### Table of change in volume per atom and distance to the site's neighbours for point defects in crystals that contain caesium

For 10 point defects in crystals that contain caesium I computed change in volume per atom and distance to the site's neighbours at the PET-OMat-S level in UPET. The table gives the values.

```
crystal     crystal structure                                            defect  change in volume (%)  mean distance to neighbours (Å)
Cs2InAgCl6              Fm-3m                                          8.33% Se                 2.148                             2.62
CsCaCl3                  Cmmm  16.7% Y, −1.5% biaxial strain in the (110) plane                -0.618                             2.65
Cs3K2AgSb2               R-3m                        Au-doped, cell of 32 atoms                -0.356                             2.71
Cs2TiPS                  Pmmm                        Se-doped, cell of 25 atoms                 1.810                             2.77
Cs2ZrI6                 Fm-3m                        Ti-doped, cell of 36 atoms                -1.002                             2.78
Cs4HI2F                  Cmmm                         O-doped, cell of 32 atoms                 0.014                             2.83
CsK5Cl6                  C2/m                                          5.56% Te                 2.795                             3.39
CsBi2             cubic Laves                        Sb-doped, cell of 24 atoms                -0.029                             3.43
CsRb3ICl3               Pm-3m                        Te-doped, cell of 32 atoms                 0.500                             3.46
Cs2Rb2PCl                R-3m                        Se-doped, cell of 24 atoms                -0.531                             3.66
```

The change in volume per atom and the distance to the site's neighbours do not appear to be related in any clear way here.